Tabulated are calculated volume per atom and formation energy (PBE, VASP) for 11 crystals that contain nickel. The mean atomic mass requires no calculation beyond the formula.

```
crystal             mean atomic mass (u)  volume per atom (Å³)  formation energy (eV/atom)
LuNi2B2C (I4/mmm)                   54.3                  10.6                      −0.510
NiPdH4S2O10 (P-1)                   21.8                  11.1                      −1.059
GaNi2 (P6_3/mmc)                    62.4                  11.9                      −0.326
TiAlNiIr (P4mm)                     81.4                  13.7                      −0.723
Pr3Ni20Ge6 (Fm-3m)                  70.1                  14.0                      −0.247
LiNiGe (Pnma)                       46.1                  14.2                      −0.383
DyNi2Pt6As2 (C2/m)                 145.5                  16.3                      −0.495
NiAs (P6_3/mmc)                     66.8                  17.3                      −0.033
DyNiAs2 (P4/nmm)                    92.8                  18.4                      −0.875
In3NiAg2Au9 (P3m1)                 159.4                  20.4                      −0.025
TbNiBi2 (P6/mmm)                   158.9                  25.4                      −0.313
```

The volume per atom is largest for TbNiBi2, at 25.4 Å³, and smallest for LuNi2B2C, at 10.6 Å³. Crystals with a higher mean atomic mass mostly have a larger volume per atom as well. Counter to this, the volume per atom of GaNi2 (11.9 Å³) is smaller than that of LiNiGe (14.2 Å³), although GaNi2 has the higher mean atomic mass (62.4 u against 46.1 u). Likewise, the higher mean atomic mass of TiAlNiIr relative to NiAs (81.4 u vs. 66.8 u) coincides with a smaller volume per atom (13.7 Å³ vs. 17.3 Å³). Volumes from PBE are usually slightly larger than measured, making densities slightly too low.